## Band gaps of crystals of space group P1 that contain selenium: calculated values

The table lists the band gaps of 8 crystals of space group P1 that contain selenium, as calculated with optB88-vdW in VASP. Relaxation of the crystal structures was carried out earlier with PBEsol. It should be kept in mind that the mean atomic mass is given by the formula alone.

| crystal | mean atomic mass (u) | band gap (eV) |
|---|---|---|
| Hg4Te2SeS | 146.07 | 0.000 |
| Sc2GeTe2Se2 | 82.24 | 0.000 |
| InAgTeSe | 107.32 | 0.000 |
| Cd10Hg2Te10SeS | 121.35 | 0.210 |
| GaAg2BTe3Se | 94.76 | 0.686 |
| GaAg2BTeSe3 | 82.60 | 0.795 |
| CsK3Se5S | 67.71 | 0.840 |
| Li2AlGaTe2Se2 | 65.47 | 2.033 |

Where the mean atomic mass is higher, the band gap is mostly smaller. Against the trend, a higher mean atomic mass is found for Cd10Hg2Te10SeS than for Sc2GeTe2Se2 (121.35 u and 82.24 u), whereas the band gap of Cd10Hg2Te10SeS is larger: 0.210 eV, compared with 0.000 eV. A mean band gap of 1.171 eV is found for the 3 crystals that contain gallium, compared with 0.210 eV for the rest.